For this exercise, 15 films with (001) faces that contain silicon were calculated with r2SCAN in VASP 6.6.1, and the table gives their work function and surface energy.

```
crystal           crystal structure    film  work function (eV)  surface energy (J/m²)
OsSi(001)                     P2_13   4.8 Å               5.045                    2.7
Ta2NbSi6(001)                  C222  13.1 Å               4.192                    2.5
TaW3Si8(001)                   C2/m   4.0 Å               4.505                    2.4
TiTa2Si3Ge3(001)                 C2  13.3 Å               4.261                    2.3
CoSi(001)                     P2_13   8.8 Å               4.546                    2.1
Co2SiGe(001)                   P2_1  17.9 Å               4.585                    2.0
NiRuSiGe(001)                  P2_1  13.9 Å               4.479                    1.9
TiSi2(001)                     Cmcm   8.9 Å               4.546                    1.7
PtRuSiGe(001)                  P2_1   9.9 Å               4.483                    1.6
IrSi(001)                     P2_13   7.1 Å               4.743                    1.4
NiPdSiGe(001)                  P2_1  11.1 Å               4.550                    1.0
SrSi2(001)                   P4_332   8.2 Å               3.576                    0.9
NiSi(001)                     P2_13  13.4 Å               4.747                    0.9
CoPtSi2(001)                   P2_1   4.7 Å               4.965                    0.8
BaSi2(001)                   P4_332   8.3 Å               3.172                    0.8
```

Of the crystals in the table, OsSi(001) has the largest work function, 5.045 eV, and BaSi2(001) the smallest, 3.172 eV. If we sort the crystals by surface energy, the work function goes up and down without a clear pattern.